Values of effective hole mass, effective electron mass and band gap for a set of crystals that contain aluminium

For 9 crystals that contain aluminium, I calculated the effective hole mass, effective electron mass and band gap with revPBE in VASP, and the results are in the table below. The crystal structures were relaxed with PBEsol before these calculations. Keep in mind that the mean atomic mass comes from the formula, not from the calculations.

```
crystal       structure  hole mass (mₑ)  electron mass (mₑ)  band gap (eV)  mean atomic mass (u)
AlGaInAs3            Pm            0.10               0.041            0.5                    73
AlGaInAs3            Pc            0.11               0.043            0.6                    73
AlGaIn2O6            R3            1.73               0.238            2.3                    42
Sc2Zn2AlInO8         Cm            0.89               0.299            2.1                    35
Al2AsP             Ima2            0.31               0.307            1.3                    40
Al2AsP               Pm            0.30               0.318            1.4                    40
Al2AsP            F-43m            0.29               0.321            1.5                    40
Al2AsP              R3m            0.29               0.327            1.4                    40
AlGaInB5N8           Pm            1.01               0.758            2.6                    24
```

Of all the crystals here, AlGaInB5N8 has the largest effective electron mass (0.758 mₑ) and AlGaInAs3 (Pm) the smallest (0.041 mₑ). Crystals with a higher mean atomic mass mostly have a smaller effective electron mass, though not in every case. Al2AsP (F-43m) doesn't follow this. Its mean atomic mass is higher than that of Sc2Zn2AlInO8 (40 u against 35 u), yet its effective electron mass, 0.321 mₑ, is larger than the 0.299 mₑ of Sc2Zn2AlInO8.